## The work function and density of states near the Fermi level of films with (100) faces that contain arsenic

Each of the 12 films with (100) faces that contain arsenic below appears with its work function and density of states near the Fermi level. The values come from calculations with PBE in VASP 6.6.1. The crystal structures rest on a relaxation with PBEsol, carried out before the present calculations.

<table>
<tr><th>crystal</th><th>crystal structure</th><th>film</th><th>work function (eV)</th><th>DOS within 0.2 eV of the Fermi level (states/eV per atom)</th></tr>
<tr><td>W2MoSi5As(100)</td><td>–</td><td>12 Å, As at the surface</td><td>4.5</td><td>0.42</td></tr>
<tr><td>SrRu2As2(100)</td><td>I4/mmm</td><td>6.2 Å</td><td>3.9</td><td>0.59</td></tr>
<tr><td>BiAs(100)</td><td>C2/m</td><td>7.2 Å</td><td>4.3</td><td>0.23</td></tr>
<tr><td>Ru3AsP2(100)</td><td>–</td><td>8 Å, As at the surface</td><td>4.6</td><td>0.78</td></tr>
<tr><td>NiRhAs(100)</td><td>P4/nmm</td><td>8.9 Å</td><td>4.8</td><td>0.54</td></tr>
<tr><td>NbSiAs(100)</td><td>P4/nmm</td><td>8.7 Å</td><td>4.5</td><td>0.49</td></tr>
<tr><td>LiMnAs(100)</td><td>P4/nmm</td><td>9.6 Å</td><td>3.3</td><td>0.47</td></tr>
<tr><td>In2BAsP2(100)</td><td>I-4m2</td><td>5.7 Å</td><td>4.8</td><td>0.17</td></tr>
<tr><td>LaRu2As2(100)</td><td>I4/mmm</td><td>8.4 Å</td><td>4.0</td><td>0.71</td></tr>
<tr><td>NiAs2(100)</td><td>Pnnm</td><td>11.8 Å</td><td>4.7</td><td>0.33</td></tr>
<tr><td>In3SbAs2(100)</td><td>–</td><td>8 Å, As at the surface</td><td>4.2</td><td>0.50</td></tr>
<tr><td>MnAs(100)</td><td>Pnma</td><td>10.8 Å</td><td>4.8</td><td>0.53</td></tr>
</table>

Knowing the work function of a crystal here tells little about its density of states near the Fermi level.